For 9 crystals that contain rhodium, the table gives the product of resistivity and mean free path and density of states near the Fermi level as calculated with r2SCAN in the unnamed plane-wave code.

```
crystal     structure  resistivity × mean free path (×10⁻¹⁶ Ω m²)  DOS within 0.2 eV of the Fermi level (states/eV per atom)
PtRh3          I4/mmm                                         3.7                                                       1.43
BaRh2     cubic Laves                                         9.8                                                       1.12
RhRu             P3m1                                         5.0                                                       1.03
Rh2W             Cmcm                                         9.5                                                       0.78
Al3CoRh          P3m1                                         9.0                                                       0.66
SrRh2P2        I4/mmm                                        13.8                                                       0.58
Al2CuRh3       P4/mmm                                        11.0                                                       0.46
LaRhSi3          I4mm                                        17.1                                                       0.34
Al2RhRu       Heusler                                        10.9                                                       0.25
```

The table places LaRhSi3 at one end of the product of resistivity and mean free path range, with 17.1 ×10⁻¹⁶ Ω m², and PtRh3 at the other, with 3.7 ×10⁻¹⁶ Ω m². As a rule, where the product of resistivity and mean free path is larger, the density of states near the Fermi level is lower. Compare BaRh2 with Al3CoRh: BaRh2 has the larger product of resistivity and mean free path, 9.8 ×10⁻¹⁶ Ω m² against 9.0 ×10⁻¹⁶ Ω m², while its density of states near the Fermi level of 1.12 states/eV per atom is higher than the 0.66 states/eV per atom of Al3CoRh. The tendency also fails for SrRh2P2 and Al2RhRu. SrRh2P2 reaches a larger product of resistivity and mean free path than Al2RhRu, 13.8 ×10⁻¹⁶ Ω m² against 10.9 ×10⁻¹⁶ Ω m², and still ends up with a higher density of states near the Fermi level: 0.58 states/eV per atom compared with 0.25 states/eV per atom.